Here are 12 crystals of space group Cmmm that contain nitrogen, each with its lattice parameter a and minimum direct gap. None of these numbers is measured. They come from r2SCAN calculations that I ran in VASP 6.6.1.

| crystal | a (Å) | minimum direct gap (eV) |
|---|---|---|
| Sc3GaN4 | 6.2334 | 0.90 |
| Y2Sc5InN8 | 6.5789 | 0.86 |
| AlGaIn2N4 | 6.2538 | 1.14 |
| YSc2AlN4 | 6.3423 | 0.63 |
| YSc5N6 | 4.5914 | 0.38 |
| YSc2InN4 | 6.5190 | 1.16 |
| Sc2GaInN4 | 6.3363 | 1.03 |
| AlIn3N4 | 6.4154 | 0.96 |
| Sc2AlInN4 | 6.2972 | 1.34 |
| Sc3InN4 | 6.4041 | 1.17 |
| Sc3AlN4 | 6.2165 | 0.66 |
| Y2ScAlN4 | 6.5467 | 0.83 |

Of all the crystals in the table, Sc2AlInN4 has the largest minimum direct gap, 1.34 eV. The smallest minimum direct gap, 0.38 eV, belongs to YSc5N6. I looked for a link between the minimum direct gap and the lattice parameter a in these crystals and did not find a clear one. In the series Sc3AlN4 0.66 eV, Sc3GaN4 0.90 eV, Sc3InN4 1.17 eV, one element is replaced by its heavier neighbour in the same group each time, and the minimum direct gap goes up each time. The 7 crystals that contain indium average 1.09 eV in minimum direct gap. The remaining ones average 0.68 eV.